### Elastic constant C11 and density for elemental crystals

Below you will find 13 elemental crystals, each with its elastic constant C11 and density. These numbers were calculated, not measured: the method is PET-OMat-S, and the program is UPET.

| crystal | C11 (GPa) | density (g/cm³) |
|---|---|---|
| Cu (bcc) | 135.3 | 8.9 |
| Sn (Pm-3m) | 120.8 | 6.7 |
| Pa (I4/mmm) | 118.0 | 15.5 |
| Mn (bcc) | 108.6 | 8.1 |
| Ag (fcc) | 102.5 | 10.0 |
| Y (P6_3/mmc) | 60.6 | 4.6 |
| Mg (R-3m) | 55.2 | 1.8 |
| In (bcc) | 43.3 | 6.9 |
| Bi (bcc) | 29.4 | 10.7 |
| Sr (fcc) | 14.3 | 2.7 |
| Sr (bcc) | 12.9 | 2.7 |
| Na (bcc) | 8.9 | 1.0 |
| K (fcc) | 3.4 | 0.9 |

As a general tendency, the elastic constant C11 is higher where the density is higher. Bi and Sn go against this. With 10.7 g/cm³, Bi has the higher density (for Sn it is 6.7 g/cm³), but the elastic constant C11 of Bi, 29.4 GPa, is lower than that of Sn, 120.8 GPa. The density runs from 0.9 g/cm³ for K up to 15.5 g/cm³ for Pa.